Calculated densities of states at the Fermi level of crystals of space group R3m

The table below lists the densities of states at the Fermi level of 9 crystals of space group R3m, calculated with PBE+D3(BJ) in VASP 6.6.1. The column with the mean atomic mass is derived from the formula and not from any calculation.

| crystal | DOS at the Fermi level (states/eV per atom) | mean atomic mass (u) |
|---|---|---|
| ScSbTe2S | 0.009 | 91 |
| ScSbTe2Se | 0.010 | 100 |
| GaBiTeSe2 | 0.086 | 113 |
| GaSbTeSe2 | 0.148 | 95 |
| GaSbTe2Se | 0.162 | 105 |
| GePbAs2 | 0.163 | 107 |
| ScGaTeSe2 | 0.326 | 80 |
| Ga2Te2S | 0.386 | 85 |
| ReTeSe | 0.825 | 131 |

Of all entries, ReTeSe shows the highest density of states at the Fermi level and ScSbTe2S the lowest, with values of 0.825 states/eV per atom and 0.009 states/eV per atom. Here the density of states at the Fermi level varies without clear regard to the mean atomic mass.